Calculated bulk modulus, elastic constant C44 and elastic constant C11 for crystals that contain silicon

The table holds calculated bulk modulus, elastic constant C44 and elastic constant C11 for 12 crystals that contain silicon. All runs used PBEsol in the unnamed plane-wave code.

| crystal | structure | bulk modulus (GPa) | C44 (GPa) | C11 (GPa) |
|---|---|---|---|---|
| W2SiC | P-6m2 | 301 | 239 | 463.20 |
| Mo2SiC | P-6m2 | 275 | 212 | 425.04 |
| NbSi2 | P6_422 | 188 | 139 | 373.70 |
| Co2Ni3Si10 | I4/mmm | 176 | 107 | 295.71 |
| MoSi2C3 | P3m1 | 225 | 96 | 426.72 |
| La2MgSiO6 | R-3 | 176 | 88 | 261.95 |
| Ru2SiGe | Heusler | 259 | 69 | 485.96 |
| PtIrSi | half-Heusler | 260 | 67 | 484.76 |
| SiGeO4 | F-43m | 132 | 62 | 159.94 |
| ThGaSi | I-4m2 | 109 | 59 | 153.46 |
| SiGe7 | P3m1 | 71 | 42 | 142.94 |
| SrSi2 | R-3m | 60 | 42 | 119.41 |

The elastic constant C11 is highest for Ru2SiGe and lowest for SrSi2, at 485.96 GPa and 119.41 GPa respectively. As a rule, the elastic constant C11 is higher where the bulk modulus is higher, with some exceptions. W2SiC and Ru2SiGe do not fit the tendency. With 301 GPa against 259 GPa, W2SiC has the higher bulk modulus, while its elastic constant C11 of 463.20 GPa is lower than the 485.96 GPa of Ru2SiGe.